Calculated density of states near the Fermi level and defect formation energy of point defects in crystals that contain tellurium

The table below lists the density of states near the Fermi level and defect formation energy of 12 point defects in crystals that contain tellurium, all calculated with PBE+D3(BJ) in VASP 6.6.1.

```json
[
  {"crystal": "WTeS", "crystal structure": "P3m1", "defect": "Te interstitial, cell of 37 atoms", "DOS within 0.4 eV of the Fermi level (states/eV per atom)": 0.09, "defect formation energy (eV)": 2.2},
  {"crystal": "HfTe2", "crystal structure": "CdI2 type", "defect": "Hf interstitial, +1.2% biaxial strain in the (0001) plane, cell of 28 atoms", "DOS within 0.4 eV of the Fermi level (states/eV per atom)": 0.36, "defect formation energy (eV)": 1.9},
  {"crystal": "Pd2Te2SeS", "crystal structure": "P3m1", "defect": "Pd vacancy (next to 6 Te), cell of 35 atoms", "DOS within 0.4 eV of the Fermi level (states/eV per atom)": 0.48, "defect formation energy (eV)": 1.7},
  {"crystal": "TiTeS", "crystal structure": "P3m1", "defect": "Te-on-S antisite, cell of 27 atoms", "DOS within 0.4 eV of the Fermi level (states/eV per atom)": 0.45, "defect formation energy (eV)": 1.4},
  {"crystal": "Zr2Te3Se", "crystal structure": "P3m1", "defect": "Se interstitial, cell of 25 atoms", "DOS within 0.4 eV of the Fermi level (states/eV per atom)": 0.44, "defect formation energy (eV)": 0.6},
  {"crystal": "NaAlTe2", "crystal structure": "Amm2", "defect": "Al-on-Na antisite, cell of 36 atoms", "DOS within 0.4 eV of the Fermi level (states/eV per atom)": 0.29, "defect formation energy (eV)": 0.5},
  {"crystal": "Pt3TeSe5", "crystal structure": "Cm", "defect": "Te-on-Se antisite (site 3 of 5), cell of 27 atoms", "DOS within 0.4 eV of the Fermi level (states/eV per atom)": 0.30, "defect formation energy (eV)": 0.2},
  {"crystal": "Sn2TeSeS2", "crystal structure": "P3m1", "defect": "Se-on-S antisite (site 1 of 4), cell of 36 atoms", "DOS within 0.4 eV of the Fermi level (states/eV per atom)": 0.26, "defect formation energy (eV)": 0.2},
  {"crystal": "BiSb3Te6", "crystal structure": "Cm", "defect": "Bi-on-Te antisite (next to 2 Sb), cell of 30 atoms", "DOS within 0.4 eV of the Fermi level (states/eV per atom)": 0.22, "defect formation energy (eV)": 0.1},
  {"crystal": "VMoTe2S2", "crystal structure": "P3m1", "defect": "V-on-Mo antisite, cell of 24 atoms", "DOS within 0.4 eV of the Fermi level (states/eV per atom)": 0.49, "defect formation energy (eV)": 0.0},
  {"crystal": "ZrPtTeSe3", "crystal structure": "P3m1", "defect": "Zr-on-Pt antisite, cell of 24 atoms", "DOS within 0.4 eV of the Fermi level (states/eV per atom)": 0.29, "defect formation energy (eV)": -1.3},
  {"crystal": "V2TeS3", "crystal structure": "P3m1", "defect": "S-on-Te antisite, cell of 24 atoms", "DOS within 0.4 eV of the Fermi level (states/eV per atom)": 0.57, "defect formation energy (eV)": -1.3}
]
```

In this table, the defect formation energy and the density of states near the Fermi level show no clear relation to each other. The highest density of states near the Fermi level belongs to the S-on-Te antisite in V2TeS3 and the lowest density of states near the Fermi level to the Te interstitial in WTeS, with 0.57 states/eV per atom and 0.09 states/eV per atom respectively. Defect energies are for neutral defects, with atoms exchanged with the pure elements.